This table collects the calculated substitution energy and density of states near the Fermi level of 7 point defects in crystals that contain molybdenum. CP2K serves for all calculations, which use PBE.

| crystal | crystal structure | defect | substitution energy (eV) | DOS within 0.4 eV of the Fermi level (states/eV per atom) |
|---|---|---|---|---|
| MoSiC2 | P6_3mc | Ga-doped, cell of 32 atoms | 1.1 | 0.4 |
| W3Mo5N8 | Cm | V-doped, cell of 32 atoms | -1.7 | 0.4 |
| MoN | P6_3/mmc | C-doped, cell of 32 atoms | 0.3 | 0.4 |
| Al5CuWMo | P4/mmm | Pd-doped, cell of 32 atoms | 0.1 | 0.3 |
| WMo3Si4Ge4 | P4mm | As-doped, cell of 24 atoms | 0.7 | 0.2 |
| Al10WMo | P312 | Sn-doped, cell of 36 atoms | 1.4 | 0.2 |
| ReMoO6 | P4mm | Nb-doped, cell of 32 atoms | -1.9 | 0.2 |

The table spans substitution energy values between -1.9 eV, for Nb-doped ReMoO6, and 1.4 eV, for Sn-doped Al10WMo. In this set, the density of states near the Fermi level does not follow the substitution energy in any evident way. Defect energies refer to neutral defects, with atoms exchanged with the pure elements.